The table lists outward shift of the neighbours, gap between filled and empty levels, defect formation energy and maximum shift of a host atom for 11 point defects in crystals that contain magnesium. We compute every value with r2SCAN, running the unnamed code.

```
crystal      crystal structure                                              defect  mean outward shift of neighbours (Å)  gap between filled and empty levels (eV)  defect formation energy (eV)  max. shift of a host atom (Å)
Mg2TiGeO6                   R3   Ti-on-Mg antisite (site 2 of 2), cell of 40 atoms                                   0.0                                     0.000                         0.960                          0.075
La4MgS6O                P6_3mc  Mg-on-La antisite (10-fold site), cell of 24 atoms                                  −0.3                                     0.000                         4.762                          0.333
Mg2HfGeO6                   R3                        Ge vacancy, cell of 39 atoms                                   0.3                                     0.000                        11.042                          0.346
MgO                   wurtzite                        Mg vacancy, cell of 47 atoms                                   0.2                                     0.000                         3.686                          0.237
MgZn6Te2Se5                R3m          Se vacancy (site 1 of 5), cell of 41 atoms                                   0.0                                     0.814                         3.940                          0.898
MgNiO3                     R-3                         O vacancy, cell of 39 atoms                                   0.1                                     0.867                         2.429                          0.189
MgS                  rock salt                         S vacancy, cell of 53 atoms                                  −0.1                                     1.720                         1.452                          0.070
Mg2TeS                    P3m1                         S vacancy, cell of 35 atoms                                  −0.1                                     1.826                         4.757                          0.492
Mg2Al3InO8                  Cm           O vacancy (site 6 of 8), cell of 55 atoms                                   0.0                                     2.256                         5.668                          0.650
Mg5ZnO6                     Cm           O vacancy (site 5 of 6), cell of 35 atoms                                   0.0                                     2.468                         6.262                          0.334
Mg2ZnO3                   P2/m   Zn-on-Mg antisite (site 3 of 3), cell of 48 atoms                                   0.0                                     3.083                         2.865                          0.026
```

The Se vacancy in MgZn6Te2Se5 has the largest maximum shift of a host atom in the table, 0.898 Å, and the Zn-on-Mg antisite in Mg2ZnO3 has the smallest, 0.026 Å. The table shows a clear tendency. Crystals whose maximum shift of a host atom is larger mostly have a defect formation energy that is higher too. Compare the Se vacancy in MgZn6Te2Se5 with the O vacancy in Mg5ZnO6. With 0.898 Å against 0.334 Å, the Se vacancy in MgZn6Te2Se5 has the larger maximum shift of a host atom, yet its defect formation energy of 3.940 eV comes out lower than the 6.262 eV we find for the O vacancy in Mg5ZnO6.

Each defect is neutral, and we count its energy with atoms going to or coming from the pure elements.